A table of density of states near the Fermi level, formation energy and volume per atom for crystals of space group P-3m1

For 8 crystals of space group P-3m1 the table gives density of states near the Fermi level, formation energy and volume per atom, each value calculated at the LDA level with Quantum ESPRESSO.

| crystal | DOS within 0.2 eV of the Fermi level (states/eV per atom) | formation energy (eV/atom) | volume per atom (Å³) |
|---|---|---|---|
| TaAl | 0.60 | -0.0017 | 16.51 |
| FeMoP2 | 0.57 | -0.6971 | 12.56 |
| TaMo2 | 0.50 | -0.1254 | 15.65 |
| Zr2MoN3 | 0.49 | -1.6274 | 10.89 |
| Cd3Pd2 | 0.37 | -0.2874 | 18.35 |
| SrAl2H2 | 0.06 | -0.4273 | 15.38 |
| SrIn2H2 | 0.05 | -0.4152 | 17.91 |
| SrGa2H2 | 0.05 | -0.5594 | 14.41 |

Looking across the table, a larger volume per atom tends to come with a higher formation energy. The tendency does not hold for every pair. Cd3Pd2 has the larger volume per atom (18.35 Å³ against 16.51 Å³ for TaAl), yet its formation energy of -0.2874 eV/atom is lower than that of TaAl, at -0.0017 eV/atom. For SrAl2H2 -0.4273 eV/atom, SrGa2H2 -0.5594 eV/atom, SrIn2H2 -0.4152 eV/atom, where one element moves down a group and nothing else changes, the formation energy is not monotonic. The mean formation energy is -0.8166 eV/atom for the 3 crystals that contain molybdenum and -0.3382 eV/atom for all the rest.